# Crystals that contain chlorine and their computed band gap and effective electron mass

I calculated the band gap and effective electron mass of 8 crystals that contain chlorine with r2SCAN, using VASP, and put the results in the table below. For the structures I used PBE relaxations done in advance, with a different method from the one used here.

| crystal | band gap (eV) | electron mass (mₑ) |
|---|---|---|
| SrPbCl4 (R-3m) | 4.60 | 0.78 |
| K3Cd2Cl7 (I4/mmm) | 3.12 | 0.46 |
| K5ICl4 (P4/mmm) | 4.41 | 0.46 |
| Rb5ICl4 (P4/mmm) | 4.43 | 0.44 |
| NaLi2Cu3Cl6 (P31m) | 1.62 | 0.37 |
| Ag2ICl (R-3m) | 1.15 | 0.23 |
| Cu5Br4Cl (I4/mmm) | 0.64 | 0.22 |
| Cs2Sn2Br3Cl3 (Pmmm) | 0.79 | 0.15 |

I get the largest band gap for SrPbCl4, 4.60 eV, and the smallest band gap for Cu5Br4Cl, 0.64 eV. As a rough trend, the entries with a larger effective electron mass also have a larger band gap. I'd point to K3Cd2Cl7 and Rb5ICl4 as one exception. The effective electron mass is 0.46 mₑ for K3Cd2Cl7 and 0.44 mₑ for Rb5ICl4, while the band gap is 3.12 eV for K3Cd2Cl7 and 4.43 eV for Rb5ICl4, so the band gap of K3Cd2Cl7 is smaller despite its larger effective electron mass.